# Change in volume per atom and distance to the site's neighbours of vanadium-doped crystals that contain germanium

For 13 vanadium-doped crystals that contain germanium, the change in volume per atom and distance to the site's neighbours were calculated with PBEsol, using the unnamed code, and the results are collected in the following table.

\begin{tabular}{lrrrr}
\hline
crystal & crystal structure & defect & change in volume (\%) & mean distance to neighbours (Å) \\
\hline
Ti5Ge3O & P6\_3/mcm & V-doped, cell of 36 atoms & -0.689 & 2.565 \\
W3Si5Ge & Fmm2 & V-doped, cell of 27 atoms & -0.617 & 2.591 \\
SiGe & zinc blende & V-doped, cell of 54 atoms & 0.363 & 2.428 \\
W2Si3Ge & Cmmm & V-doped, cell of 24 atoms & -0.745 & 2.572 \\
W4Si5Ge3 & Cm & V-doped, cell of 36 atoms & -0.432 & 2.623 \\
Zr3GeO8 & I-42m & V-doped, cell of 24 atoms & -3.196 & 2.106 \\
W2MoSi4Ge2 & Fmm2 & V-doped, cell of 27 atoms & -0.577 & 2.606 \\
GeSn3O8 & C2/m & V-doped, cell of 48 atoms & -1.247 & 1.939 \\
Mo3Ge & Pm-3n & V-doped, cell of 32 atoms & -0.525 & 2.831 \\
Hf2SiGeTe2 & P-4m2 & V-doped, cell of 24 atoms & 0.548 & 2.736 \\
Ge & diamond & V-doped, cell of 54 atoms & 0.079 & 2.436 \\
CdGeP2 & I-42d & V-doped, cell of 32 atoms & -0.309 & 2.282 \\
GeO2 & rutile & V-doped, cell of 24 atoms & 0.467 & 1.910 \\
\hline
\end{tabular}

The change in volume per atom is largest for V-doped Hf2SiGeTe2, at 0.548 %, and smallest for V-doped Zr3GeO8, at -3.196 %. The change in volume per atom and the distance to the site's neighbours show no discernible correlation here. The mean change in volume per atom is -1.166 % among the 4 crystals that contain oxygen and -0.246 % among those that do not.